### Films with (001) faces: surface energy and mean nearest-neighbour distance

In the following table I have gathered the surface energy and mean nearest-neighbour distance of 7 films with (001) faces, which were obtained from PBE calculations carried out in VASP.

| crystal | crystal structure | film | surface energy (J/m²) | mean nearest-neighbour distance (Å) |
|---|---|---|---|---|
| Cu2Pt(001) | Immm | 11.9 Å | 1.400 | 2.591 |
| TiNiSi(001) | Pnma | 14.1 Å | 2.609 | 2.399 |
| NiSi(001) | Pnma | 11.3 Å | 1.889 | 2.285 |
| GaN(001) | rock salt | 6.4 Å | 0.834 | 2.113 |
| SnO2(001) | I4_1/amd | 10.4 Å | 1.383 | 2.089 |
| NiO(001) | rock salt | 12.6 Å | 0.621 | 2.055 |
| Li2CO3(001) | C2/c | 11.5 Å | 0.170 | 1.497 |

Of all the crystals in the table, TiNiSi(001) has the highest surface energy at 2.609 J/m², while Li2CO3(001) has the lowest surface energy at 0.170 J/m². The mean nearest-neighbour distance and the surface energy appear to be linked, since a larger mean nearest-neighbour distance generally comes with a higher surface energy in this set. When Cu2Pt(001) and TiNiSi(001) are compared, the tendency is reversed: Cu2Pt(001) has the larger mean nearest-neighbour distance, 2.591 Å against 2.399 Å, yet its surface energy is lower, 1.400 J/m² against 2.609 J/m². Taking only the 3 crystals that contain oxygen, the mean surface energy is 0.725 J/m², while for the remaining crystals it is 1.683 J/m².